For 9 crystals of space group Amm2 that contain oxygen I ran WC calculations in ABINIT to get the minimum direct gaps. The values are in the table. The crystal structures had been relaxed with PBE before these calculations. The mean atomic mass is fixed by the formula, so it is not part of the calculated results.

```
crystal     mean atomic mass (u)  minimum direct gap (eV)
SnPbO3                        75                     1.70
PbZrO3                        69                     2.81
Ba2CaHf3O9                    66                     3.83
ZrHf3O8                       63                     4.42
Ba3Ti2PbO9                    57                     1.62
BaTiO3                        47                     2.76
Sr2ZrTiO6                     41                     2.45
SrTiO3                        37                     2.47
CaTiO3                        27                     2.93
```

Of all rows, ZrHf3O8 shows the largest minimum direct gap, at 4.42 eV. The smallest minimum direct gap belongs to Ba3Ti2PbO9, at 1.62 eV. In these crystals the mean atomic mass and the minimum direct gap look unrelated.